Formation energies of crystals of two elements

Calculated with r2SCAN in the unnamed plane-wave code: formation energies for 10 crystals of two elements. Mean atomic mass is not a calculated result. It follows from the formula.

| crystal | structure | formation energy (eV/atom) | mean atomic mass (u) |
|---|---|---|---|
| InSb | Cmcm | −0.07 | 118.29 |
| Sr2Sb | I4/mmm | −1.05 | 99.00 |
| CoGa | CsCl type | −0.17 | 64.33 |
| ZrO2 | cotunnite | −3.66 | 41.07 |
| KF | CsCl type | −2.87 | 29.05 |
| CaO | CsCl type | −2.74 | 28.04 |
| TiO2 | Pbcn | −3.33 | 26.62 |
| V2O5 | Pmmn | −2.47 | 25.98 |
| Li2O2 | P6_3/mmc | −1.53 | 11.47 |
| LiH | CsCl type | −0.23 | 3.97 |

The formation energy of InSb, −0.07 eV/atom, is the highest in the table. That of ZrO2, −3.66 eV/atom, is the lowest. No clear relation between mean atomic mass and formation energy shows in this table. Crystals that contain oxygen (5 of them) average −2.75 eV/atom in formation energy. The others average −0.88 eV/atom.